The following table contains 11 crystals that contain zirconium. For each, the Poisson's ratio and longitudinal speed of sound were computed with PET-OMat-S in UPET.

| crystal | structure | Poisson's ratio | longitudinal speed of sound (km/s) |
|---|---|---|---|
| ZrO2 | I4_1/amd | 0.384 | 7.02 |
| ZrHf2Ge2O10 | R3m | 0.360 | 6.31 |
| Zr2TiNiSi4 | Pm | 0.319 | 6.18 |
| ZrVO4 | Pc | 0.309 | 7.67 |
| ZrCuPb | P6_3/mmc | 0.290 | 3.95 |
| ZrTaCN | P3m1 | 0.273 | 6.45 |
| ZrHf3CN | Amm2 | 0.264 | 5.22 |
| ZrHfN2 | Fdd2 | 0.251 | 6.41 |
| Zr2HfWSi4 | Pm | 0.243 | 5.92 |
| ZrAlN2 | P-3m1 | 0.231 | 8.55 |
| ZrTaW2Si8 | C222 | 0.229 | 6.39 |

In this table, the longitudinal speed of sound shows no clear dependence on the Poisson's ratio. Although the Poisson's ratio is almost identical for ZrAlN2 (0.231) and ZrTaW2Si8 (0.229), the longitudinal speed of sound is 8.55 km/s for the former and 6.39 km/s for the latter. The mean Poisson's ratio is 0.351 for the 3 crystals that contain oxygen and 0.263 for all other crystals in the table.